**Computed mean nearest-neighbour distance, effective hole mass and lattice thermal conductivity at 300 K across crystals that contain aluminium**

Calculations with PBEsol, carried out in VASP, give the mean nearest-neighbour distance, effective hole mass and lattice thermal conductivity at 300 K of the 7 crystals that contain aluminium listed below. Whether all of these crystals can actually be made is not shown by calculations of this kind, and some of them exist only on paper.

```
crystal             mean nearest-neighbour distance (Å)  hole mass (mₑ)  lattice thermal conductivity at 300 K (W/(m K))
ScAl2GaN4 (I-4)                                   1.929           2.327                                               47
Al3Ga2As3P2 (R3m)                                 2.404           0.226                                               31
AlGa2As2P (I-4m2)                                 2.412           0.171                                               35
Al3InAs2P2 (P-4m2)                                2.434           0.250                                               16
AlGa2As3 (Imm2)                                   2.452           0.128                                               31
Al2InAs3 (I-4m2)                                  2.493           0.157                                               19
Al2Se3 (R-3c)                                     2.517           0.499                                                6
```

On the whole, a higher lattice thermal conductivity at 300 K goes with a smaller mean nearest-neighbour distance in this table. Against this trend, AlGa2As2P has a higher lattice thermal conductivity at 300 K than Al3Ga2As3P2 (35 W/(m K) and 31 W/(m K)), but a mean nearest-neighbour distance that is larger, 2.412 Å as opposed to 2.404 Å. Of all the entries, Al2Se3 reaches the largest mean nearest-neighbour distance and ScAl2GaN4 the smallest mean nearest-neighbour distance, at 2.517 Å and 1.929 Å respectively.